Below are work function and density of states near the Fermi level of 7 films that contain titanium. They come from PBE calculations run in CP2K 2026.2. Before these calculations, the structures had been relaxed with PBEsol.

```
crystal,crystal structure,film,work function (eV),DOS within 0.2 eV of the Fermi level (states/eV per atom)
TiVSi2(010),Cmmm,6.3 Å,3.9,0.95
TiMoN(110),I4_1md,7.4 Å,3.4,0.83
TiAl(11-20),WC type,4.3 Å,3.9,1.15
Ti3Ta2(11-20),–,"7 Å, Ta at the surface",3.9,1.42
Ti4Al2CN(10-10),P-3m1,13.0 Å,3.5,0.64
TiS(10-10),NiAs type,11.1 Å,3.9,0.83
TiVSi4(010),Amm2,5.2 Å,4.6,0.71
```

Of all entries, Ti3Ta2(11-20) has the highest density of states near the Fermi level (1.42 states/eV per atom). Ti4Al2CN(10-10) has the lowest (0.64 states/eV per atom). In these data, the density of states near the Fermi level does not follow the work function in any clear way.